This entry recorded the minimum direct gap, ionisation energy and electron affinity of 14 films with (001) faces that contain silicon. All values were calculated at the PBEsol level with GPAW.

| crystal | crystal structure | film | minimum direct gap (eV) | ionisation energy (eV) | electron affinity (eV) |
|---|---|---|---|---|---|
| Si2Ge(001) | C2/m | 10.0 Å, H-capped | 1.33 | 4.87 | 3.72 |
| CaMgSi(001) | Pnma | 8.2 Å | 0.21 | 2.68 | 2.48 |
| SiGe2Br(001) | – | 10 Å, H-capped, Br at the surface | 0.64 | 5.37 | 4.74 |
| Mg6SiGe2(001) | Immm | 13.5 Å | 0.37 | 3.91 | 3.59 |
| Si(001) | Cmcm | 6.3 Å, H-capped | 0.82 | 4.41 | 3.65 |
| SiGeN2O(001) | P2_1 | 19.2 Å | 3.06 | 6.54 | 3.72 |
| SiGeO4(001) | P2_1/c | 9.3 Å | 2.60 | 7.16 | 4.56 |
| Si2Sn3O10(001) | – | 8 Å, Si at the surface | 0.72 | 7.73 | 7.08 |
| Si5S2O8(001) | – | 9 Å, S at the surface | 3.17 | 6.77 | 3.64 |
| MgSiO3(001) | C2/c | 7.4 Å | 3.30 | 5.94 | 2.83 |
| ZrSiO4(001) | I4_1/a | 5.2 Å | 4.20 | 7.42 | 3.24 |
| SiGe(001) | C2/m | 13.4 Å, H-capped | 1.05 | 4.67 | 3.80 |
| SiO2(001) | P4_12_12 | 15.8 Å | 3.87 | 8.09 | 4.25 |
| Al2SiO5(001) | Cmcm | 4.5 Å | 2.87 | 5.27 | 2.49 |

Of the crystals listed, ZrSiO4(001) had the largest minimum direct gap, 4.20 eV, and CaMgSi(001) had the smallest minimum direct gap, 0.21 eV. A larger minimum direct gap mostly went together with a higher ionisation energy. Compared with Si2Sn3O10(001), MgSiO3(001) had a larger minimum direct gap, 3.30 eV against 0.72 eV, but a lower ionisation energy, 5.94 eV against 7.73 eV, contrary to the tendency. The tendency did not hold for SiGe(001) and SiGe2Br(001) either. Of the two, SiGe(001) had the larger minimum direct gap (1.05 eV, against 0.64 eV for SiGe2Br(001)), and yet the ionisation energy of SiGe(001), 4.67 eV, was lower than the 5.37 eV of SiGe2Br(001). The 8 crystals that contain oxygen had a mean minimum direct gap of 2.97 eV, the others a mean of 0.74 eV.